**Point defects in crystals that contain tellurium: defect formation energy and density of states near the Fermi level**

We use CP2K 2026.2 to calculate, with rev-vdW-DF2, the defect formation energy and density of states near the Fermi level of 14 point defects in crystals that contain tellurium. The table collects the results.

```
crystal      crystal structure                                                       defect  defect formation energy (eV)  DOS within 0.4 eV of the Fermi level (states/eV per atom)
NbMoTe4                  P-6m2                             H interstitial, cell of 25 atoms                          -0.9                                                      0.328
PtMoTe4                  P-6m2           Pt-on-Te antisite (next to 3 Mo), cell of 24 atoms                           2.2                                                      0.547
Nb2W2Te3Se5               P3m1  Te-on-Nb antisite (next to 3 Se and 3 Te), cell of 36 atoms                           3.5                                                      0.356
ZrPtTeSe3                 P3m1                   Se vacancy (site 2 of 3), cell of 23 atoms                           1.9                                                      0.305
NbWTe4                   P-6m2                             H interstitial, cell of 25 atoms                          -0.9                                                      0.328
PtTe                      R-3m                                 Pt vacancy, cell of 27 atoms                           1.7                                                      0.487
Sn2TeSe2S                   Pm    Sn vacancy (next to 1 S, 3 Se and 2 Te), cell of 23 atoms                           1.9                                                      0.338
NbWTe3S                   P3m1             W-on-Te antisite (site 1 of 3), cell of 24 atoms                           3.0                                                      0.309
Pt4TeSe3S4                  Cm             S-on-Se antisite (site 3 of 3), cell of 24 atoms                          -0.1                                                      0.201
PtGeSb2Te5                P3m1                   Sb vacancy (site 2 of 2), cell of 35 atoms                          -0.5                                                      0.484
NbMoTe2Se2               P-6m2                                 Nb vacancy, cell of 23 atoms                           4.2                                                      0.440
NbMoTeSe3                 P3m1                   Se vacancy (site 2 of 3), cell of 23 atoms                           2.6                                                      0.310
Pt2TeSeS2                 P3m1    S-on-Pt antisite (next to 3 S and 3 Se), cell of 24 atoms                           1.8                                                      0.263
TaWTe4                   P-6m2                            Te interstitial, cell of 25 atoms                           3.0                                                      0.269
```

Here the density of states near the Fermi level gives no clear guide to the defect formation energy. The defect energies assume neutral defects and atoms exchanged with the pure elements.